The outward shift of the neighbours and maximum shift of a host atom of some selenium vacancies

This table covers 12 selenium vacancies. For each one it gives the outward shift of the neighbours and maximum shift of a host atom. We calculated these with PBE, using the unnamed code.

```
crystal	crystal structure	defect	mean outward shift of neighbours (Å)	max. shift of a host atom (Å)
SrHfSe6	–	Se vacancy (4-fold site), sheet, cell of 31 atoms	0.068	0.15
Cd3Te2Se	P3m1	Se vacancy, cell of 23 atoms	-0.031	0.80
Cd2Hg2SeS3	R3m	Se vacancy, cell of 31 atoms	-0.253	1.80
AlGaAg2Se4	I-4	Se vacancy, cell of 39 atoms	0.059	0.82
ZnCd3Se4	P-43m	Se vacancy, cell of 31 atoms	-0.278	0.63
Ga4FeAgSe8	C2	Se vacancy (site 2 of 4), cell of 27 atoms	0.692	0.71
PtSn2Se3S3	–	Se vacancy (site 1 of 3), sheet, cell of 26 atoms	0.110	0.59
Cd4SeS3	Pmm2	Se vacancy, cell of 31 atoms	-0.171	0.72
TaSe2	–	Se vacancy, sheet, cell of 35 atoms	0.461	0.49
Be3CdHgSe5	Imm2	Se vacancy (site 5 of 5), cell of 49 atoms	0.571	0.79
ZnHg2SeS2	P3m1	Se vacancy, cell of 23 atoms	-0.337	0.62
Tl3AsSe3	R3m	Se vacancy, cell of 27 atoms	-0.103	0.48
```

Of all the crystals, the Se vacancy in Cd2Hg2SeS3 has the largest maximum shift of a host atom (1.80 Å). The Se vacancy in SrHfSe6 has the smallest maximum shift of a host atom (0.15 Å). Looking at the outward shift of the neighbours and the maximum shift of a host atom together, we find no clear relation between them. Of the crystals in the table, 3 contain mercury. On average, their maximum shift of a host atom is 1.07 Å. For the remaining ones it is 0.60 Å.